Calculated density of states near the Fermi level, volume per atom, density and formation energy for crystals that contain tellurium

The table below lists 17 crystals that contain tellurium with their density of states near the Fermi level, volume per atom, density and formation energy. All of these values come from rev-vdW-DF2 calculations run in CP2K.

```
crystal,structure,DOS within 0.2 eV of the Fermi level (states/eV per atom),volume per atom (Å³),density (g/cm³),formation energy (eV/atom)
Sc2GeTe3Se,R3m,1.0,30.35,4.88,-0.448
NbAlTe2Se2,P-6m2,1.2,24.79,5.95,-0.401
MoSnTe3S,P3m1,0.4,27.67,6.30,-0.134
InGe2BiTe5,R3m,0.2,31.97,6.39,-0.235
NbInTe2Se2,P-6m2,1.2,26.47,6.49,-0.260
Cd3SnTe2Se2,P4mm,0.3,27.42,6.58,-0.428
HgSnTeSe,P-6m2,0.4,33.17,6.58,-0.052
Cd4SnTe4Se,R3m,0.2,28.68,6.70,-0.336
NbWTeS3,P3m1,0.5,20.54,6.74,-0.832
TiWTe2S2,P3m1,0.4,22.53,6.77,-0.748
BiSbTe2Se,Imm2,0.6,32.01,6.90,-0.086
HfMoTe3Se,P3m1,0.3,27.44,7.43,-0.602
PdTeSe,P3m1,0.5,22.96,7.55,-0.274
TaMoTe2Se2,P3m1,0.5,24.14,7.91,-0.461
TaWTeS3,P3m1,0.4,20.49,7.95,-0.847
ReWTeS3,P3m1,0.4,20.05,8.20,-0.407
HfPtTe2Se2,P2/m,0.3,26.17,8.32,-0.667
```

The volume per atom is largest for HgSnTeSe (33.17 Å³) and smallest for ReWTeS3 (20.05 Å³). If you sort by formation energy, the volume per atom tends to climb along with it. It is a tendency, not a strict rule.

One pair that breaks the pattern is PdTeSe and HfMoTe3Se. The formation energy of PdTeSe is -0.274 eV/atom and that of HfMoTe3Se is -0.602 eV/atom, yet the volume per atom of PdTeSe, 22.96 Å³, is smaller than the 27.44 Å³ of HfMoTe3Se. The same thing happens with NbInTe2Se2 and Sc2GeTe3Se. NbInTe2Se2 has a higher formation energy than Sc2GeTe3Se (-0.260 eV/atom versus -0.448 eV/atom), and still its volume per atom is smaller, 26.47 Å³ compared with 30.35 Å³. Averaged over the 4 crystals that contain tungsten, the volume per atom is 20.90 Å³. Over the remaining crystals it is 27.94 Å³.